**A table of volume per atom, minimum direct gap and formation energy for crystals that contain barium**

Collected here are 7 crystals that contain barium together with their volume per atom, minimum direct gap and formation energy, as calculated in SIESTA with vdW-DF-C09.

```
crystal            volume per atom (Å³)  minimum direct gap (eV)  formation energy (eV/atom)
Ba2HfTiO6 (Fm-3m)                13.503                      2.4                      −3.621
Ba2SrTi3O9 (Cm)                  12.459                      2.2                      −3.530
Ba2TaAlO6 (Fm-3m)                12.636                      3.6                      −3.500
BaSrCl2F2 (R-3m)                 23.889                      3.8                      −3.430
Ba2LaSbO6 (R-3)                  16.151                      3.5                      −2.941
Ba2SrSn3O9 (Cmmm)                14.189                      0.6                      −2.426
Ba3SbAs (Pm-3m)                  44.988                      0.2                      −0.905
```

Among these crystals, Ba2SrTi3O9 has the smallest volume per atom, 12.459 Å³, and Ba3SbAs the largest, 44.988 Å³. Crystals with a larger volume per atom tend to have a higher formation energy as well. Not every pair fits, however. Compared with Ba2SrSn3O9, BaSrCl2F2 has the larger volume per atom, 23.889 Å³ against 14.189 Å³, and still its formation energy of −3.430 eV/atom is lower than the −2.426 eV/atom of Ba2SrSn3O9.